### Calculated gap between filled and empty levels and outward shift of the neighbours of oxygen vacancies

Listed below are 11 oxygen vacancies together with their gap between filled and empty levels and outward shift of the neighbours. These values were obtained from calculations with PBE performed in Quantum ESPRESSO 7.5.

<table>
<tr><th>crystal</th><th>crystal structure</th><th>defect</th><th>gap between filled and empty levels (eV)</th><th>mean outward shift of neighbours (Å)</th></tr>
<tr><td>Mg2ZnO3</td><td>P-3m1</td><td>O vacancy (next to 6 Mg), +1.2% biaxial strain in the (0001) plane, cell of 23 atoms</td><td>1.01</td><td>0.012</td></tr>
<tr><td>LaYO3</td><td>P3m1</td><td>O vacancy (12-fold site), cell of 29 atoms</td><td>0.93</td><td>0.024</td></tr>
<tr><td>Si3GeO8</td><td>C2</td><td>O vacancy (site 2 of 4), cell of 23 atoms</td><td>4.53</td><td>−0.316</td></tr>
<tr><td>MgZn5O6</td><td>P3m1</td><td>O vacancy (site 3 of 6), cell of 35 atoms</td><td>0.61</td><td>−0.073</td></tr>
<tr><td>Hf3TiO8</td><td>C222</td><td>O vacancy (site 2 of 3), cell of 35 atoms</td><td>0.33</td><td>−0.017</td></tr>
<tr><td>HfSiGe2O8</td><td>P2</td><td>O vacancy (next to 1 Ge, 1 Hf and 1 Si), cell of 23 atoms</td><td>1.63</td><td>−0.076</td></tr>
<tr><td>ZnBeO2</td><td>I-42d</td><td>O vacancy, cell of 31 atoms</td><td>1.83</td><td>0.275</td></tr>
<tr><td>ScNbO4</td><td>Pmc2_1</td><td>O vacancy (site 2 of 4), cell of 23 atoms</td><td>0.25</td><td>0.081</td></tr>
<tr><td>Y2SeO2</td><td>P-3m1</td><td>O vacancy, cell of 29 atoms</td><td>0.74</td><td>0.066</td></tr>
<tr><td>GeSn3O8</td><td>Immm</td><td>O vacancy (site 3 of 3), cell of 23 atoms</td><td>0.58</td><td>−0.073</td></tr>
<tr><td>BaCaTi2O6</td><td>P4mm</td><td>O vacancy (site 3 of 4), cell of 29 atoms</td><td>0.00</td><td>−0.122</td></tr>
</table>

Among these crystals, the O vacancy in BaCaTi2O6 had the smallest gap between filled and empty levels (0.00 eV) and the O vacancy in Si3GeO8 the largest (4.53 eV). Within this set of crystals, the outward shift of the neighbours and the gap between filled and empty levels showed no clear connection. Separating the 3 crystals that contain germanium from the others gave a mean gap between filled and empty levels of 2.25 eV for the former and 0.71 eV for the latter.